## Results for crystals of space group P3m1: mean nearest-neighbour distance and elastic constant C12

The following 9 crystals of space group P3m1 were calculated with PBEsol in VASP 6.6.1, and the table gives their mean nearest-neighbour distance and elastic constant C12.

\begin{tabular}{lrr}
\hline
crystal & mean nearest-neighbour distance (Å) & C12 (GPa) \\
\hline
MgSiSbN & 2.0420 & 42 \\
InAgSn & 2.8645 & 47 \\
CdSn2Te2Se & 3.0017 & 36 \\
Hg4Se3S & 2.6184 & 46 \\
CaZn2O3 & 2.0162 & 95 \\
Al3BiSbAs & 2.5838 & 36 \\
SiPbC2 & 2.0014 & 82 \\
Al4Ga2As5P & 2.4314 & 50 \\
Ge2SnTe3 & 2.9125 & 18 \\
\hline
\end{tabular}

Of the crystals listed, CaZn2O3 has the highest elastic constant C12, at 95 GPa, and Ge2SnTe3 the lowest, at 18 GPa. There is a tendency for the elastic constant C12 to be lower in crystals whose mean nearest-neighbour distance is larger, with some exceptions. InAgSn and MgSiSbN do not follow this tendency. InAgSn has the larger mean nearest-neighbour distance (2.8645 Å against 2.0420 Å), but its elastic constant C12 (47 GPa) is higher than that of MgSiSbN (42 GPa). With almost equal mean nearest-neighbour distances, 2.0420 Å for MgSiSbN and 2.0162 Å for CaZn2O3, the two crystals differ clearly in elastic constant C12, at 42 GPa and 95 GPa. Splitting the table by whether the crystals contain tin gives mean elastic constants C12 of 34 GPa for those 3 crystals and 58 GPa for the others.

It is not shown here that all of these crystals are obtainable. Several may exist only on paper.